### Band gaps of crystals that contain oxygen

The table below collects the band gaps for 13 crystals that contain oxygen, computed with PBE in GPAW. Just so it's clear where the structures come from, they had been relaxed with PBEsol beforehand, not with the method used for these values. Unlike the other columns, the mean atomic mass follows from the formula alone.

| crystal | band gap (eV) | mean atomic mass (u) |
|---|---|---|
| TiWO4 (Pc) | 0.0 | 49.3 |
| Zr4In2BO (P-3m1) | 0.0 | 77.7 |
| Hf2TiMoO8 (P-4m2) | 0.0 | 52.4 |
| Mg6SeSO4 (P-3m1) | 0.0 | 26.7 |
| Ge2As2O (Cmc2_1) | 0.5 | 62.2 |
| Nb2O5 (I4/mmm) | 1.1 | 38.0 |
| Zr5HfN6O3 (Cm) | 1.6 | 51.1 |
| YV2InO8 (I-4) | 2.0 | 36.1 |
| Si2GeSnO8 (Pm) | 2.4 | 31.3 |
| ZrHf2SnO8 (Pmm2) | 2.7 | 57.9 |
| Ba2HfTiO6 (Amm2) | 2.9 | 59.7 |
| Sr4Ta2AlGaO12 (P4/m) | 3.0 | 50.1 |
| ZrHfGe2O8 (I-4m2) | 4.4 | 45.2 |

As for mean atomic mass and band gap, I can't see a clear link between them in these numbers. Now TiWO4 and Sr4Ta2AlGaO12 are almost equal in mean atomic mass, 49.3 u and 50.1 u, yet their band gap differs clearly, 0.0 eV against 3.0 eV.